# Table of mean nearest-neighbour distance, formation energy and density for crystals that contain titanium

The mean nearest-neighbour distance, formation energy and density listed here for 10 crystals that contain titanium are calculated values (r2SCAN, GPAW). The mean atomic mass is not a calculated result but follows from the formula.

```
crystal	structure	mean nearest-neighbour distance (Å)	formation energy (eV/atom)	density (g/cm³)	mean atomic mass (u)
TiMo	R-3m	2.680	0.20	7.37	71.9
Ti3AlSi	Pm-3m	2.479	0.11	3.44	39.7
TiRe7	P2/m	2.645	0.04	18.94	168.9
TiTaSi2	Pmm2	2.659	-0.37	7.73	71.2
HfTi2NbSi8	Pm	2.516	-0.51	5.49	49.3
HfTiNb2Si4	Pm	2.511	-0.72	6.97	65.6
TiCo2SnO6	R3	1.972	-1.96	5.85	38.0
Ti2InAgO6	I-42m	2.038	-2.32	6.20	41.4
SrTiO3	I4/mcm	2.104	-3.44	5.08	36.7
Sr2ZrTiO6	P4/mmm	2.142	-3.48	5.19	41.0
```

Crystals with a higher mean atomic mass tend to have a higher density. Not every pair fits. Although the mean atomic mass of Sr2ZrTiO6 is higher than that of TiCo2SnO6 (41.0 u, 38.0 u), its density, 5.19 g/cm³, is lower than the 5.85 g/cm³ of TiCo2SnO6. More volume per atom makes Sr2ZrTiO6 less dense than TiCo2SnO6 even though its atoms are heavier. The volumes per atom are 13.14 Å³ and 10.79 Å³. The highest density belongs to TiRe7, at 18.94 g/cm³, and the lowest density to Ti3AlSi, at 3.44 g/cm³.